We ran PBE calculations in Quantum ESPRESSO for 8 crystals of space group Pm-3m that contain oxygen. The table shows the resulting mean nearest-neighbour distance, formation energy and density.

```
crystal      mean nearest-neighbour distance (Å)  formation energy (eV/atom)  density (g/cm³)
Cr3GaO                                    2.0760                     −0.3140             7.12
MgCd3O4                                   2.3454                     −1.3293             6.85
Ba7CaSn8O24                               2.2522                     −2.1432             6.70
Ba7CaZr8O24                               2.2804                     −3.2652             5.84
Mg3CdO4                                   2.2225                     −2.1351             4.71
Sr4Se3O                                   3.0525                     −2.0225             4.40
Mg3ZnO4                                   2.1380                     −2.3405             4.30
Mg3SnO                                    2.3769                     −1.0292             4.07
```

Cr3GaO has the highest formation energy in the table, with −0.3140 eV/atom. Ba7CaZr8O24 has the lowest formation energy, with −3.2652 eV/atom. Plot formation energy against density for these crystals. The points show no clear pattern.